# Table of formation energy, density of states near the Fermi level and mean nearest-neighbour distance for crystals that contain tantalum

Below are calculated formation energy, density of states near the Fermi level and mean nearest-neighbour distance for 13 crystals that contain tantalum. Method: PBEsol, program: ABINIT.

| crystal | structure | formation energy (eV/atom) | DOS within 0.2 eV of the Fermi level (states/eV per atom) | mean nearest-neighbour distance (Å) |
|---|---|---|---|---|
| TaRu3 | Cu3Au type | -0.17 | 1.095 | 2.73 |
| TaNb2W | F-43m | -0.04 | 1.045 | 2.80 |
| TaW | Fd-3m | -0.07 | 0.700 | 2.78 |
| TaNbW2 | F-43m | -0.07 | 0.659 | 2.78 |
| TaNbMo2 | Cmm2 | -0.07 | 0.643 | 2.70 |
| Ta3Mo5 | Im-3m | -0.16 | 0.498 | 2.75 |
| TaNbMoP3 | P-6 | -0.95 | 0.421 | 2.48 |
| TaW2Mo | F-43m | -0.11 | 0.414 | 2.75 |
| TaWN2 | P-6m2 | -0.82 | 0.404 | 2.19 |
| Zr2TaNbN4 | P-6m2 | -1.62 | 0.384 | 2.21 |
| HfTaC2 | R-3m | -0.89 | 0.275 | 2.25 |
| TaN | wurtzite | -0.94 | 0.210 | 1.96 |
| TaNb3N4 | P-6m2 | -1.34 | 0.193 | 2.19 |

Of all the crystals here, TaN has the smallest mean nearest-neighbour distance, 1.96 Å, and TaNb2W the largest, 2.80 Å. Formation energy and mean nearest-neighbour distance tend to move together here. The crystals with a higher formation energy mostly show a larger mean nearest-neighbour distance. This does not hold for TaWN2 and TaNbMoP3, though: the formation energy of TaWN2 is higher (-0.82 eV/atom compared with -0.95 eV/atom), yet its mean nearest-neighbour distance is smaller than that of TaNbMoP3 (2.19 Å compared with 2.48 Å). TaNbMoP3 and TaN have nearly the same formation energy (-0.95 eV/atom and -0.94 eV/atom) but clearly different values of mean nearest-neighbour distance: 2.48 Å and 1.96 Å.